**Calculated bulk modulus, Young's modulus, maximum zone-centre phonon frequency without LO shift and minimum optical phonon frequency for crystals of space group C2/m**

This page collects calculated bulk modulus, Young's modulus, maximum zone-centre phonon frequency without LO shift and minimum optical phonon frequency for 9 crystals of space group C2/m. The calculations used PET-OMat-S in UPET.

| crystal | bulk modulus (GPa) | Young's modulus (GPa) | max. phonon at Γ, no LO shift (cm⁻¹) | min. optical phonon at Γ (cm⁻¹) |
|---|---|---|---|---|
| TaNbV2C4 | 281 | 439.09 | 672.6 | 118.8 |
| VW3Si8 | 203 | 368.89 | 427.8 | 141.8 |
| Al5Co2Pt3 | 170 | 156.15 | 339.5 | 62.2 |
| ZrVNi4 | 163 | 147.19 | 287.6 | 125.1 |
| Li2CoRhO4 | 126 | 162.49 | 546.5 | 173.6 |
| HfNbAl6 | 115 | 203.07 | 341.4 | 127.0 |
| Ta3Se4 | 100 | 133.63 | 248.5 | 87.1 |
| Ni3Sb4 | 91 | 77.39 | 212.4 | 81.1 |
| Tl2BiSbTe4 | 27 | 33.27 | 121.9 | 29.4 |

Li2CoRhO4 has the highest minimum optical phonon frequency here (173.6 cm⁻¹). Tl2BiSbTe4 has the lowest (29.4 cm⁻¹). On the whole, the maximum zone-centre phonon frequency without LO shift is higher in crystals whose minimum optical phonon frequency is higher. VW3Si8 breaks the pattern when set beside TaNbV2C4. Its minimum optical phonon frequency is higher (141.8 cm⁻¹ against 118.8 cm⁻¹). Its maximum zone-centre phonon frequency without LO shift, however, is lower (427.8 cm⁻¹ against 672.6 cm⁻¹).